## Computed shear modulus, Poisson's ratio and transverse speed of sound across crystals that contain molybdenum

This page gives calculated shear modulus, Poisson's ratio and transverse speed of sound for 7 crystals that contain molybdenum. The calculations were done in MACE 0.3.16 at the MACE-MPA-0 level.

```
crystal                shear modulus (GPa)  Poisson's ratio  transverse speed of sound (km/s)
PtMoSi (half-Heusler)                18.51            0.458                               1.3
Cs2NaMoF6 (Fm-3m)                    20.22            0.274                               2.1
MnMoS3 (P2_1/m)                      22.66            0.191                               2.2
ZrHfMo2O8 (C222)                     35.33            0.397                               2.5
ReMo4 (C2/m)                        112.70            0.338                               3.0
VMo2N3 (Cmc2_1)                     155.94            0.304                               4.4
W2MoN3 (Amm2)                       213.01            0.297                               3.9
```

On the whole, the shear modulus and the transverse speed of sound go up together: a higher shear modulus tends to come with a higher transverse speed of sound. W2MoN3 and VMo2N3 go the other way. Although the shear modulus of W2MoN3 (213.01 GPa) is higher than that of VMo2N3 (155.94 GPa), the transverse speed of sound of W2MoN3 (3.9 km/s) is lower than that of VMo2N3 (4.4 km/s).